For 21 crystals of space group C2/c, the mean nearest-neighbour distance, density and minimum direct gap were calculated with PBE in SIESTA, and the results are collected in the following table. No calculation enters the mean atomic mass, which is fixed by the formula of each crystal.

| crystal | mean nearest-neighbour distance (Å) | mean atomic mass (u) | density (g/cm³) | minimum direct gap (eV) |
|---|---|---|---|---|
| Zr3HfSe8 | 2.66 | 90 | 6.1 | 0.7 |
| Zr3HfS8 | 2.53 | 59 | 4.7 | 1.0 |
| VAg3O4 | 1.93 | 55 | 6.1 | 1.2 |
| Ba2HgO3 | 2.37 | 87 | 7.2 | 1.3 |
| BaS2 | 2.50 | 67 | 3.7 | 1.4 |
| Ga2O3 | 1.89 | 37 | 4.6 | 2.4 |
| Li2TiO3 | 2.00 | 18 | 3.4 | 2.5 |
| SrC2 | 1.78 | 37 | 3.1 | 2.5 |
| Ba2ZnO3 | 2.24 | 65 | 6.0 | 2.8 |
| GeO2 | 1.78 | 35 | 3.6 | 3.0 |
| NaVO3 | 1.83 | 24 | 2.8 | 3.2 |
| NaInSi2O6 | 1.76 | 29 | 4.0 | 3.4 |
| TiO2 | 1.82 | 27 | 2.7 | 3.5 |
| YNbO4 | 1.97 | 41 | 5.4 | 3.7 |
| ScTaO4 | 1.95 | 48 | 7.1 | 3.8 |
| Li2ZrO3 | 2.09 | 26 | 4.1 | 3.8 |
| Y2ZrO5 | 2.13 | 44 | 5.0 | 4.3 |
| Li2HfO3 | 2.08 | 40 | 6.5 | 4.4 |
| Al2O3 | 1.81 | 20 | 2.8 | 4.5 |
| NaScSi2O6 | 1.76 | 22 | 3.1 | 5.1 |
| NaAlSi2O6 | 1.74 | 20 | 3.2 | 5.2 |

Of all entries, the density of Ba2HgO3 is the highest, with 7.2 g/cm³. The density of TiO2 is the lowest, with 2.7 g/cm³. The mean atomic mass tends to be higher where the density is higher. An exception is provided by Li2HfO3 and BaS2. The density is higher for Li2HfO3, at 6.5 g/cm³ compared with 3.7 g/cm³, yet the mean atomic mass of Li2HfO3 is lower, at 40 u compared with 67 u. That BaS2 is less dense than Li2HfO3, although its atoms are heavier, is due to the greater room they occupy. Each atom in BaS2 takes up 30.3 Å³ on average, as against 10.3 Å³ in Li2HfO3. Averaged over the 4 crystals that contain sodium, the density amounts to 3.3 g/cm³. For the rest of the table the corresponding mean is 4.8 g/cm³.